The Poisson's ratio, density and transverse speed of sound of 6 crystals of space group Pnma were calculated with r2SCAN in the unnamed plane-wave code, and the results are collected in the following table.

```
crystal	Poisson's ratio	density (g/cm³)	transverse speed of sound (km/s)
NaMgF3	0.2495	3.1	3.878
BaZrS3	0.2604	4.4	2.650
Al2Ru	0.2741	6.2	3.906
IrGe	0.3322	14.1	2.226
TlAgS	0.3553	7.8	1.175
TlAgSe	0.3670	8.7	1.227
```

Of all the crystals in the table, IrGe has the highest density, 14.1 g/cm³, and NaMgF3 the lowest, 3.1 g/cm³. The density and the Poisson's ratio tend to rise together: where the density is higher, the Poisson's ratio is usually higher too. One exception is IrGe compared with TlAgS. Its density of 14.1 g/cm³ exceeds the 7.8 g/cm³ of TlAgS, while its Poisson's ratio of 0.3322 is lower than the 0.3553 of TlAgS.